Listed below are the band gap and effective hole mass of 8 crystals that contain oxygen, as calculated with MS2 in VASP. For the crystal structures, a prior relaxation with PBEsol was used. The mean atomic mass is not a result of the calculations. It follows directly from the chemical formula.

```
crystal            band gap (eV)  hole mass (mₑ)  mean atomic mass (u)
CaCO3 (R-3c)                 5.6             2.7                  20.0
LuYSi2O7 (C2)                5.2             2.5                  39.3
La2Ti2O7 (Fd-3m)             3.3             0.7                  44.1
ZrTiSn2O6 (I4mm)             1.4             0.5                  47.3
ScTaO4 (P-4m2)               2.7             1.2                  48.3
TaVO4 (P-4m2)                0.9             2.9                  49.3
W2MoO9 (Cmmm)                0.4             1.8                  50.6
BaCu4PbO4 (I-4m2)            1.4             2.2                  66.3
```

Of all entries, CaCO3 has the largest band gap (5.6 eV) and W2MoO9 the smallest (0.4 eV). On the whole, mean atomic mass and band gap move in opposite directions: where the mean atomic mass is higher, the band gap tends to be smaller. One exception is BaCu4PbO4: its mean atomic mass is higher than that of TaVO4 (66.3 u against 49.3 u), yet its band gap is larger, at 1.4 eV against 0.9 eV.